For 7 crystals that contain oxygen, the table gives the band gap and electronic permittivity as calculated in Quantum ESPRESSO at the PBEsol level. All structures had been relaxed beforehand with PBE. The column for mean atomic mass comes from the formula, not from the calculations.

\begin{tabular}{lrrrr}
\hline
crystal & structure & mean atomic mass (u) & band gap (eV) & electronic relative permittivity \\
\hline
ZrO2 & P4\_2/nmc & 41.07 & 3.97 & 5.546 \\
TiSiO4 & F-43m & 23.32 & 4.04 & 2.611 \\
PbTiO3 & P4mm & 60.61 & 1.91 & 6.233 \\
ZrTiO4 & I-4m2 & 33.85 & 2.19 & 5.622 \\
TaAlO4 & I-4m2 & 45.32 & 2.31 & 4.457 \\
MgO & rock salt & 20.15 & 4.38 & 3.272 \\
SrTiO3 & Amm2 & 36.70 & 1.99 & 5.949 \\
\hline
\end{tabular}

MgO has the largest band gap in the table, 4.38 eV, and PbTiO3 has the smallest band gap, 1.91 eV. The band gap and the electronic permittivity tend to move in opposite directions: a larger band gap usually comes with a lower electronic permittivity. The tendency does not hold for ZrO2 and TaAlO4. Although ZrO2 has a larger band gap (3.97 eV against 2.31 eV), its electronic permittivity of 5.546 is higher than the 4.457 of TaAlO4. Averaged over the 4 crystals that contain titanium, the band gap is 2.53 eV. For the rest it is 3.55 eV. Similar band gaps do not guarantee similar electronic permittivities: ZrO2 has 3.97 eV and 5.546, TiSiO4 has 4.04 eV and 2.611.